We calculated the band gap and effective electron mass of 8 crystals that contain oxygen with LDA, running the calculations in Quantum ESPRESSO 7.5. The table gathers the results. The structures used here were relaxed beforehand with PBE+D3(BJ), another method. One column needs no calculation at all: the mean atomic mass comes straight from the formula. As a rule, band gaps from LDA come out smaller than the measured ones.

| crystal | structure | mean atomic mass (u) | band gap (eV) | electron mass (mₑ) |
|---|---|---|---|---|
| AlInO3 | R3m | 38.0 | 0.450 | 0.172 |
| AlGaO3 | R3m | 28.9 | 1.871 | 0.300 |
| CaCdH4O4 | P2/m | 22.1 | 2.444 | 0.390 |
| HfSnO4 | P-3m1 | 60.2 | 2.171 | 0.429 |
| LiIO4 | I4_1/a | 33.0 | 1.505 | 0.449 |
| ScAlO3 | R3m | 24.0 | 2.648 | 0.747 |
| ZrHfTi2O8 | Pmm2 | 41.1 | 2.199 | 0.905 |
| RbBH8O7 | P-1 | 12.7 | 3.753 | 2.240 |

For effective electron mass, the table runs from 0.172 mₑ for AlInO3 up to 2.240 mₑ for RbBH8O7. Sort the rows by effective electron mass and the band gap mostly climbs along with it, so a larger effective electron mass usually means a larger band gap. LiIO4 and CaCdH4O4 run against this tendency. LiIO4 has the larger effective electron mass of the two (0.449 mₑ and 0.390 mₑ), while its band gap is smaller (1.505 eV and 2.444 eV).